Point defects in crystals that contain iodine, calculated distance to the site's neighbours and change in volume per atom

This table contains 13 point defects in crystals that contain iodine and their distance to the site's neighbours and change in volume per atom, each calculated with PBE+D3(BJ) in the unnamed code.

\begin{tabular}{lrrrr}
\hline
crystal & crystal structure & defect & mean distance to neighbours (Å) & change in volume (\%) \\
\hline
PbI2 & P6\_3mc & In-doped, cell of 24 atoms & 3.1603 & -0.9 \\
NbI2O & C2 & 12.5\% Ta & 1.9429 & -0.1 \\
SnPb2I6 & P-3m1 & Se-doped, cell of 36 atoms & 2.9148 & -2.0 \\
BiI & P-1 & Te-doped, cell of 32 atoms & 2.9949 & -1.3 \\
SbI3Cl8 & P-1 & O-doped, cell of 36 atoms & 1.8466 & -1.5 \\
SbI3 & R-3 & Si-doped, −0.5\% biaxial strain in the (0001) plane, cell of 32 atoms & 2.8047 & -0.8 \\
Bi2TeI & R-3m & 12.5\% Cl & 2.9183 & -0.1 \\
Au2IBr & Amm2 & Te-doped, cell of 32 atoms & 2.6347 & -0.8 \\
MnPbI4 & R-3m & Br-doped, cell of 24 atoms & 2.7742 & -1.0 \\
KYI2F2 & R3m & S-doped, cell of 24 atoms & 2.8606 & -1.3 \\
CdPbI4 & P3m1 & In-doped, cell of 24 atoms & 3.1399 & 1.2 \\
AgSbI4 & P3m1 & Zn-doped, cell of 24 atoms & 2.9269 & -1.7 \\
Sb2SeSI2 & P2\_1/m & 12.5\% Pb & 3.0945 & 0.6 \\
\hline
\end{tabular}

In-doped CdPbI4 shows the largest change in volume per atom, 1.2 %, while Se-doped SnPb2I6 shows the smallest change in volume per atom, -2.0 %. Within this set, the change in volume per atom does not follow the distance to the site's neighbours in any clear way.